The table below lists the formation energy and elastic constant C44 of 7 crystals of space group F-43m that contain germanium. I calculate all values with PET-OMAD-S in UPET.

```
crystal  formation energy (eV/atom)  C44 (GPa)
Li2AuGe                     -0.5100         64
Li2ZnGe                     -0.3488         54
Li2AgGe                     -0.3432         58
Li2CuGe                     -0.3365         68
Ca2LiGe                     -0.2136          3
LiCd2Ge                     -0.0606          8
LiIn2Ge                     -0.0278          3
```

The formation energy is highest for LiIn2Ge, at -0.0278 eV/atom, and lowest for Li2AuGe, at -0.5100 eV/atom. Crystals with a higher formation energy mostly have a lower elastic constant C44, though not without exception. Li2CuGe and Li2ZnGe go against this: Li2CuGe has the higher formation energy (-0.3365 eV/atom against -0.3488 eV/atom), yet its elastic constant C44 is higher, 68 GPa against 54 GPa. Take Li2CuGe -0.3365 eV/atom, Li2AgGe -0.3432 eV/atom, Li2AuGe -0.5100 eV/atom: one element moves down its group, and each step lowers the formation energy.